# Elastic constant C44 and Young's modulus calculated for crystals that contain chromium

Using Quantum ESPRESSO, we computed the elastic constant C44 and Young's modulus of 6 crystals that contain chromium at the PBE level. The results are listed in the table. Unlike the other columns, the mean atomic mass does not result from the calculations and is obtained from the formula alone.

| crystal | structure | mean atomic mass (u) | C44 (GPa) | Young's modulus (GPa) |
|---|---|---|---|---|
| CrTe | rock salt | 90 | 19.4 | 76.5 |
| Hf3CrN4 | Pm-3m | 80 | 130.9 | 393.8 |
| Cs2NaCrF6 | Fm-3m | 45 | 22.8 | 43.2 |
| CrSi2 | P6_422 | 36 | 152.1 | 371.5 |
| CrN | rock salt | 33 | 88.9 | 259.3 |
| K2NaCrF6 | Fm-3m | 27 | 20.5 | 62.0 |

A higher Young's modulus is, for most of the crystals, accompanied by a higher elastic constant C44. For CrTe and Cs2NaCrF6 the trend is reversed: CrTe has the higher Young's modulus of the two (76.5 GPa against 43.2 GPa), while its elastic constant C44 is lower (19.4 GPa against 22.8 GPa). The highest Young's modulus in the table belongs to Hf3CrN4 (393.8 GPa) and the lowest Young's modulus to Cs2NaCrF6 (43.2 GPa).